# Formation energy, mean nearest-neighbour distance and density for a set of crystals that contain tellurium

The values of formation energy, mean nearest-neighbour distance and density below were calculated, not measured. They cover 12 crystals that contain tellurium and were obtained with PET-OMat-S in UPET 0.3.1. The formula of each crystal fixes its mean atomic mass. The calculations play no part in it.

| crystal | structure | formation energy (eV/atom) | mean nearest-neighbour distance (Å) | density (g/cm³) | mean atomic mass (u) |
|---|---|---|---|---|---|
| ZnHg5Te6 | I222 | −0.120 | 2.80 | 8.0 | 152.83 |
| NaBiTe2 | I4_1/amd | −0.492 | 3.15 | 6.1 | 121.79 |
| Sn8Te7S | Pmmm | −0.297 | 3.12 | 6.1 | 117.18 |
| CrMoTe6 | Fm-3m | 0.437 | 2.67 | 5.0 | 114.19 |
| NbTe | NiAs type | −0.022 | 2.82 | 7.6 | 110.25 |
| Zn6Hg4Te5Se4S | Pm | −0.381 | 2.58 | 6.3 | 109.03 |
| V3CrTe6 | R-3 | −0.301 | 2.75 | 6.5 | 97.04 |
| Ge2Sb2Te3S2 | Cm | −0.084 | 2.63 | 5.1 | 92.86 |
| MgZnTe2 | P3m1 | −0.660 | 2.72 | 4.5 | 86.22 |
| Al7Te10 | R32 | −0.445 | 2.63 | 4.2 | 86.17 |
| ScAgTeS | P1 | −0.887 | 2.57 | 4.5 | 78.12 |
| Na2Zn2TeC | Pmm2 | 0.046 | 2.41 | 4.0 | 52.73 |

The mean nearest-neighbour distance and the mean atomic mass tend to rise together. The tendency does not hold for MgZnTe2 and Zn6Hg4Te5Se4S. MgZnTe2 has a larger mean nearest-neighbour distance (2.72 Å vs. 2.58 Å). Its mean atomic mass is nonetheless lower (86.22 u vs. 109.03 u). A further exception is Sn8Te7S compared with ZnHg5Te6. The mean nearest-neighbour distance of Sn8Te7S is larger: 3.12 Å versus 2.80 Å. Its mean atomic mass is still lower: 117.18 u versus 152.83 u. A similar mean nearest-neighbour distance does not mean a similar mean atomic mass. ZnHg5Te6 and NbTe have 2.80 Å and 2.82 Å, but 152.83 u and 110.25 u.